We use VASP with PBE to calculate the volume per atom and density of 11 crystals that contain tantalum. The table shows the results. We do not calculate the mean atomic mass. We take it from the formula of each crystal.

```
crystal                    mean atomic mass (u)  volume per atom (Å³)  density (g/cm³)
Ta3S (Cu3Au type)                           144                  17.1            13.96
TaPb2 (I4/mmm)                              198                  23.6            13.95
TaPt2Ge3 (P-4m2)                            132                  19.0            11.52
TaAgC (P4/mmm)                              100                  17.4             9.59
TaGeI (P4/nmm)                              127                  23.3             9.04
TaSnO (P4/mmm)                              105                  21.9             7.97
Ti4Ta (I4/mmm)                               74                  17.5             7.06
KTaSe3 (cubic perovskite)                    91                  26.7             5.69
TaF3 (Cmmm)                                  59                  17.6             5.61
TaWSi4 (P6/mmm)                              80                  25.5             5.17
K2TaH6 (I4/mmm)                              29                  18.0             2.72
```

As a rule, the table shows a higher density for crystals whose mean atomic mass is higher. TaPb2 does not follow this trend. Its mean atomic mass is higher than that of Ta3S (198 u against 144 u), but its density is lower (13.95 g/cm³ against 13.96 g/cm³). The highest density we find is that of Ta3S, 13.96 g/cm³, and the lowest density is that of K2TaH6, 2.72 g/cm³.